Mean nearest-neighbour distance, longitudinal speed of sound, Poisson's ratio and Debye temperature of crystals of space group P3m1 that contain nitrogen

Computed with PET-OMAD-S (UPET): mean nearest-neighbour distance, longitudinal speed of sound, Poisson's ratio and Debye temperature for 15 crystals of space group P3m1 that contain nitrogen.

```
crystal    mean nearest-neighbour distance (Å)  longitudinal speed of sound (km/s)  Poisson's ratio  elastic Debye temperature (K)
Nb2MoCN2                                2.1547                               6.529            0.394                         419.38
Ga5InAs5N                               2.3669                               4.203            0.358                         237.86
Sc2AlInN4                               2.0208                               6.842            0.355                         455.77
Ta2Nb2CN                                2.1673                               5.352            0.337                         372.65
Ta2V2CN                                 2.0673                               5.606            0.326                         415.56
AlIn2N3                                 2.0281                               6.175            0.320                         441.47
ScAlGa4N6                               1.9467                               7.358            0.302                         574.95
HfTiNbN3                                2.1649                               6.962            0.280                         584.63
GaBN2                                   1.6529                               8.860            0.274                         800.04
HfNbCN                                  2.2523                               6.461            0.266                         539.92
AlGa2N3                                 1.9185                               7.892            0.264                         663.70
YSc2In3N6                               2.2955                               6.763            0.263                         548.74
ZrTi2W3N6                               2.1574                               7.122            0.239                         636.68
AlB2N3                                  1.6121                              12.627            0.220                        1279.93
Zr2HfC2N                                2.2838                               7.003            0.219                         599.66
```

The mean nearest-neighbour distance ranges from 1.6121 Å for AlB2N3 to 2.3669 Å for Ga5InAs5N. Crystals with a higher longitudinal speed of sound mostly have a smaller mean nearest-neighbour distance. Compare Zr2HfC2N and Ta2V2CN: the longitudinal speed of sound of Zr2HfC2N is higher (7.003 km/s against 5.606 km/s), while its mean nearest-neighbour distance is larger (2.2838 Å against 2.0673 Å). AlIn2N3 and HfTiNbN3 go against the trend too. The longitudinal speed of sound is higher for HfTiNbN3 (6.962 km/s against 6.175 km/s), but the mean nearest-neighbour distance of HfTiNbN3 is larger (2.1649 Å against 2.0281 Å).